**Table of bulk modulus, minimum optical phonon frequency, density and mean nearest-neighbour distance for crystals of space group R3m**

This page collects bulk modulus, minimum optical phonon frequency, density and mean nearest-neighbour distance for 19 crystals of space group R3m. All values come from PET-MAD-S 1.6+D3(BJ) calculations in UPET.

```
crystal      bulk modulus (GPa)  min. optical phonon at Γ (cm⁻¹)  density (g/cm³)  mean nearest-neighbour distance (Å)
Si6SnC7                  197.72                             84.6              4.0                                1.890
VAlC2                    173.78                            197.8              3.6                                1.894
Y2Sc3Al2N7               194.98                             90.2              4.9                                2.215
YSc2InN4                 181.72                            108.7              5.9                                2.288
ZnAlPS                    78.86                             88.9              3.3                                2.308
Ga5AsP4                   77.79                             51.8              4.5                                2.354
Al7GaP8                   82.45                             47.5              2.6                                2.357
Al2AsP                    75.45                             89.9              3.1                                2.384
Zn2PI                     37.56                             53.1              4.8                                2.392
Al3Ga4As7                 67.94                             36.0              4.7                                2.443
Al2Ga2InAs5               65.43                             39.6              4.8                                2.457
Ga2TeSe                   28.52                             51.3              5.3                                2.498
Zn5Te3Se2                 53.65                             33.7              5.6                                2.524
AlIn4Sb2P3                57.86                             31.2              4.9                                2.539
Al2TeSe                   25.71                             58.0              3.9                                2.546
In2SbP                    53.80                             28.8              5.4                                2.631
In5Sb3P2                  51.48                             26.9              5.4                                2.663
In2TeSe                   26.81                             35.1              5.6                                2.742
ScBi2SbTe6                31.03                             17.9              6.8                                3.008
```

The table shows a tendency for mean nearest-neighbour distance to fall where bulk modulus rises. One departure is seen for AlIn4Sb2P3, whose bulk modulus of 57.86 GPa is higher than the 37.56 GPa of Zn2PI, while its mean nearest-neighbour distance of 2.539 Å is larger than the 2.392 Å of Zn2PI. In2SbP and Ga2TeSe likewise go against it. With 53.80 GPa, In2SbP has a higher bulk modulus than Ga2TeSe with 28.52 GPa, yet the mean nearest-neighbour distance of In2SbP (2.631 Å) is larger than that of Ga2TeSe (2.498 Å).